# Table of band gaps for crystals that contain magnesium

The table lists the band gaps of 18 crystals that contain magnesium, calculated with r2SCAN+D3(BJ) in GPAW. All structures come from an earlier relaxation with PBE. Mean atomic masses come from the chemical formulas, not from the calculations.

| crystal | band gap (eV) | mean atomic mass (u) |
|---|---|---|
| MgZnCdS3 (P3m1) | 2.1 | 49.71 |
| MgZn2CdTe4 (P3m1) | 1.5 | 97.23 |
| Mg6Te3SeS2 (P-62m) | 1.7 | 55.98 |
| MgZn2CdSe4 (P-42m) | 1.8 | 72.92 |
| MgSe (zinc blende) | 3.2 | 51.64 |
| Mg3ZnO4 (Imm2) | 3.0 | 25.29 |
| Mg4Te3Se (P-43m) | 2.7 | 69.87 |
| MgZn3Te4 (P3m1) | 1.7 | 91.36 |
| MgZnO2 (Pmc2_1) | 2.6 | 30.42 |
| SrMgF4 (P4/mmm) | 6.4 | 31.32 |
| LiMg2 (P6_3/mmc) | 0.0 | 18.52 |
| CaMgS2 (R-3m) | 3.2 | 32.13 |
| MgCdSeS (P3m1) | 1.9 | 61.94 |
| MgZn2CdO4 (Amm2) | 1.1 | 41.43 |
| Mg3Au (P6_3/mmc) | 0.0 | 67.47 |
| Mg2Cd2TeS3 (P3m1) | 0.8 | 62.15 |
| Mg2TeS (P-6m2) | 1.6 | 52.07 |
| MgSnN2 (P-4m2) | 1.2 | 42.76 |

The mean atomic mass does not follow the band gap in any clear way here.